We calculated minimum direct gap, ionisation energy and electron affinity for 6 films with (010) faces with PBEsol+D3, running SIESTA. The values follow. The structures used here had been relaxed with r2SCAN.

```
crystal,crystal structure,film,minimum direct gap (eV),ionisation energy (eV),electron affinity (eV)
La3SiI5(010),P-1,8.7 Å,0.6,4.026,3.47
LaAsTe(010),Pnma,8.3 Å,0.7,4.079,3.39
GaIn4Sb3As2(010),Cm,4.4 Å,1.5,4.876,3.55
Zn5HgTe6(010),Cm,13.0 Å,1.5,5.161,3.69
Al2PN(010),Cm,15.6 Å,2.5,5.370,3.13
Mg3ZnCd2Te6(010),Cm,6.8 Å,2.1,5.380,3.32
```

Al2PN(010) has the largest minimum direct gap in the table, 2.5 eV. The smallest belongs to La3SiI5(010), with 0.6 eV. As a rule, though not in every case, the crystals with a higher ionisation energy also have a larger minimum direct gap. Mg3ZnCd2Te6(010) and Al2PN(010) go against this tendency. The ionisation energy of Mg3ZnCd2Te6(010) is 5.380 eV and that of Al2PN(010) is 5.370 eV, but the minimum direct gap of Mg3ZnCd2Te6(010), 2.1 eV, is smaller than that of Al2PN(010), 2.5 eV.